### Computed mean nearest-neighbour distance and density of selected crystals that contain bismuth

The mean nearest-neighbour distance and density given here for 12 crystals that contain bismuth are calculated values (r2SCAN, the unnamed code). The mean atomic mass is not a calculated result but follows directly from the chemical formula.

| crystal | structure | mean atomic mass (u) | mean nearest-neighbour distance (Å) | density (g/cm³) |
|---|---|---|---|---|
| LiTi2BiO6 | R3 | 40.8 | 1.93 | 5.9 |
| LaAl2BiO6 | R32 | 49.8 | 2.01 | 7.6 |
| Y2BiSb3Br2O8 | I4mm | 65.0 | 2.32 | 6.5 |
| CaMgBiF | P4/nmm | 73.1 | 2.67 | 5.4 |
| Cs2AgBiCl6 | Fm-3m | 79.5 | 2.92 | 4.2 |
| GaIn4Bi2P3 | Imm2 | 104.0 | 2.63 | 5.9 |
| Ba6BiSbN2 | P-6m2 | 118.3 | 2.91 | 5.8 |
| TlBiSe2 | R-3m | 142.8 | 3.05 | 7.9 |
| In4Bi3Sb | P-43m | 151.0 | 2.88 | 6.7 |
| La2BiSb | P4/mmm | 152.1 | 3.31 | 7.0 |
| Pt2SnBi | P-6m2 | 179.5 | 2.76 | 13.8 |
| InAu6Bi5 | R32 | 195.1 | 2.86 | 12.9 |

The mean nearest-neighbour distance ranges from 1.93 Å for LiTi2BiO6 to 3.31 Å for La2BiSb. For most pairs of crystals in the table, the one with the higher mean atomic mass also has the larger mean nearest-neighbour distance. Pt2SnBi and Cs2AgBiCl6 do not follow this trend. Pt2SnBi has the higher mean atomic mass (179.5 u against 79.5 u), but its mean nearest-neighbour distance is smaller (2.76 Å against 2.92 Å).